Below you will find 9 crystals that contain sulfur. Their volume per atom, minimum direct gap and density were computed with r2SCAN+D3(BJ) in VASP. The mean atomic mass column is not computed by the method. It is fixed by the formula of each crystal.

| crystal | mean atomic mass (u) | volume per atom (Å³) | minimum direct gap (eV) | density (g/cm³) |
|---|---|---|---|---|
| H2SO3 (P1) | 13.7 | 10.39 | 6.0 | 2.186 |
| K2Hg3Si2S8 (C2) | 66.2 | 24.92 | 2.4 | 4.409 |
| W3MoS8 (R3m) | 75.3 | 17.92 | 1.9 | 6.979 |
| MoS2 (R3m) | 53.4 | 17.81 | 1.8 | 4.975 |
| GaInS2 (P3m1) | 62.2 | 23.79 | 1.5 | 4.340 |
| Mo2TeS3 (Cm) | 69.3 | 19.88 | 1.4 | 5.786 |
| GaIn3Se3S (Cm) | 85.4 | 27.48 | 1.0 | 5.161 |
| GaIn3Te2S2 (P3m1) | 91.7 | 29.70 | 0.9 | 5.126 |
| Zr4Se7S (Pm) | 79.1 | 25.20 | 0.7 | 5.215 |

Among these crystals, GaIn3Te2S2 has the largest volume per atom (29.70 Å³) and H2SO3 the smallest (10.39 Å³). Crystals with a higher mean atomic mass tend to have a larger volume per atom as well, though not in every case. Compare W3MoS8 with K2Hg3Si2S8: W3MoS8 has a higher mean atomic mass (75.3 u versus 66.2 u), and still its volume per atom of 17.92 Å³ is smaller than the 24.92 Å³ of K2Hg3Si2S8. Taking only the 3 crystals that contain indium, the mean volume per atom comes to 26.99 Å³. The rest of the table gives 19.35 Å³.